## Crystals that contain barium: band gap and effective electron mass

Below are the band gap and effective electron mass of 15 crystals that contain barium. They were calculated, not measured. The method was PBE, and the program was SIESTA 5.4.2. The crystal structures had been relaxed with r2SCAN before these calculations. The column of mean atomic mass was not calculated. It is derived from each formula.

| crystal | structure | band gap (eV) | mean atomic mass (u) | electron mass (mₑ) |
|---|---|---|---|---|
| Ba4Sn5PbO15 | P4/mmm | 0.7 | 63.60 | 0.168 |
| BaHfSO2 | P4/mmm | 2.0 | 75.98 | 0.384 |
| Ba2HfTiO6 | P4/mmm | 2.3 | 59.70 | 0.627 |
| BaSrHfTiO6 | Cm | 2.5 | 54.73 | 0.625 |
| BaSrZr2O6 | Pmm2 | 3.2 | 50.34 | 0.499 |
| BaSrZr2O6 | Cmcm | 3.3 | 50.34 | 0.577 |
| Ba2Sr2Zr3HfO12 | P-1 | 3.4 | 54.70 | 0.567 |
| BaHf2PbO6 | P4/mmm | 3.5 | 79.75 | 0.663 |
| BaSrZrHfO6 | C2/c | 3.5 | 59.07 | 0.555 |
| Ba2Sr2ZrHf3O12 | P-1 | 3.6 | 63.43 | 0.548 |
| BaSrHf2O6 | Cmcm | 3.8 | 67.79 | 0.515 |
| Ba2ZrSnO6 | Fm-3m | 3.9 | 58.06 | 0.451 |
| BaSrZrSnO6 | I-4 | 4.0 | 53.09 | 0.485 |
| BaCaHf2O6 | I-42m | 4.1 | 63.04 | 0.812 |
| Ba3Si6N2O12 | P-3 | 4.9 | 34.80 | 0.477 |

No crystal in the table exceeds the effective electron mass of BaCaHf2O6, which is 0.812 mₑ. None falls below that of Ba4Sn5PbO15, which is 0.168 mₑ. The band gaps and the effective electron masses of these crystals appear unrelated. The mean effective electron mass is 0.368 mₑ for the 3 crystals that contain tin. For the rest it is 0.571 mₑ.